The bulk moduli in this table rest on calculations with PBE in the unnamed code and cover 8 crystals that contain carbon. The formula of each crystal fixes its mean atomic mass, so this column is not a calculated result.

| crystal | structure | mean atomic mass (u) | bulk modulus (GPa) |
|---|---|---|---|
| RuC | R-3m | 57 | 287 |
| Be2C | antifluorite | 10 | 202 |
| W2C | P-3m1 | 127 | 313 |
| CaC6 | R-3m | 16 | 99 |
| V2GeC | P6_3/mmc | 47 | 181 |
| TaC | rock salt | 96 | 324 |
| BC5 | I-4m2 | 12 | 378 |
| Ta2GaC | P6_3/mmc | 111 | 195 |

The bulk modulus and the mean atomic mass show no clear relation in this table. At 378 GPa, the bulk modulus of BC5 is the highest in the table. The lowest bulk modulus belongs to CaC6, with 99 GPa.